# Computed distance to the site's neighbours and change in volume per atom of arsenic-doped crystals

Listed below are 8 arsenic-doped crystals together with their distance to the site's neighbours and change in volume per atom. The values come from PBEsol calculations performed in VASP.

| crystal | crystal structure | defect | mean distance to neighbours (Å) | change in volume (%) |
|---|---|---|---|---|
| Sn2SeS3 | Ima2 | As-doped, cell of 24 atoms | 2.731 | -0.8 |
| PtTeSe | P3m1 | As-doped, cell of 27 atoms | 2.561 | -0.7 |
| Cs3P2Cl9 | P-3m1 | As-doped, cell of 28 atoms | 2.375 | 1.0 |
| CoNi3Si8 | Pmmm | As-doped, cell of 24 atoms | 2.380 | 2.0 |
| ScIn3N4 | P-43m | As-doped, cell of 32 atoms | 2.518 | 3.7 |
| Si7C | Amm2 | As-doped, cell of 32 atoms | 2.491 | 3.9 |
| SiCO4 | I4_1md | As-doped, cell of 24 atoms | 1.734 | 4.0 |
| BaTiO3 | Amm2 | As-doped, cell of 40 atoms | 2.357 | 5.1 |

Among the crystals listed, As-doped BaTiO3 has the largest change in volume per atom, at 5.1 %, while As-doped Sn2SeS3 has the smallest, at -0.8 %. Taken as a whole, the entries with a larger change in volume per atom show a smaller distance to the site's neighbours in most cases. A case that does not fit is the comparison of As-doped ScIn3N4 (change in volume per atom 3.7 %, distance to the site's neighbours 2.518 Å) with As-doped Cs3P2Cl9 (change in volume per atom 1.0 %, distance to the site's neighbours 2.375 Å), where the larger change in volume per atom is accompanied by a larger distance to the site's neighbours.